Calculated formation energy and minimum optical phonon frequency of crystals of space group P4/mmm

Here you'll find 10 crystals of space group P4/mmm. For each, the formation energy and minimum optical phonon frequency were calculated with MACE-MPA-0 in MACE.

```
crystal    formation energy (eV/atom)  min. optical phonon at Γ (cm⁻¹)
LiLaTi2O6                      −3.159                          −231.05
BaNb2O6                        −2.872                          −186.09
Y2MgGeO6                       −2.719                          −124.60
Tl2PdCl4                       −0.945                            18.24
Ni2SiGe                        −0.207                            23.25
Mg2TaPt3                       −0.798                            58.20
Al2PtRh                        −1.005                            78.51
TiFePd6                        −0.375                            96.51
Co2RuMo                         0.018                           121.78
FePd                           −0.053                           157.83
```

In most cases, the crystals with a higher minimum optical phonon frequency also show a higher formation energy. Not every pair fits. The minimum optical phonon frequency of Al2PtRh is higher than that of Ni2SiGe (78.51 cm⁻¹ against 23.25 cm⁻¹), and still the formation energy of Al2PtRh is lower (−1.005 eV/atom against −0.207 eV/atom). Where you see a negative value in the phonon table, read it as an imaginary frequency. Any such mode tells us this form of the structure is not stable.